**Point defects in crystals that contain oxygen, calculated defect formation energy and gap between filled and empty levels**

The table below lists the defect formation energy and gap between filled and empty levels of 6 point defects in crystals that contain oxygen, calculated with PBEsol in SIESTA.

```
crystal    crystal structure                                               defect  defect formation energy (eV)  gap between filled and empty levels (eV)
TaNbO5                    Pm                    Li interstitial, cell of 29 atoms                         -1.90                                      0.00
LiO                    P-62m                    Li interstitial, cell of 37 atoms                          0.17                                      0.00
W3MoO12                 P4mm     Mo-on-W antisite (site 3 of 3), cell of 32 atoms                          0.97                                      0.03
SrMoSnO6                P312                    Sn interstitial, cell of 28 atoms                          1.67                                      0.08
HfSnO4                    Cm            O vacancy (site 2 of 8), cell of 35 atoms                          6.49                                      0.31
Ba3ZrSnO7               I4mm  O vacancy (next to 1 Sn and 1 Zr), cell of 23 atoms                          4.68                                      0.69
```

- Crystals with a larger gap between filled and empty levels mostly had a higher defect formation energy as well, though not in every case.
- An exception to this was found in the O vacancy in Ba3ZrSnO7 compared with the O vacancy in HfSnO4: 0.69 eV against 0.31 eV for the gap between filled and empty levels, which is larger for the O vacancy in Ba3ZrSnO7, but 4.68 eV against 6.49 eV for the defect formation energy, which is lower for the O vacancy in Ba3ZrSnO7.
- Of the crystals in the table, the O vacancy in HfSnO4 had the highest defect formation energy (6.49 eV) and the Li interstitial in TaNbO5 the lowest defect formation energy (-1.90 eV).

Each defect was neutral, and atoms were exchanged with the pure elements in computing its energy.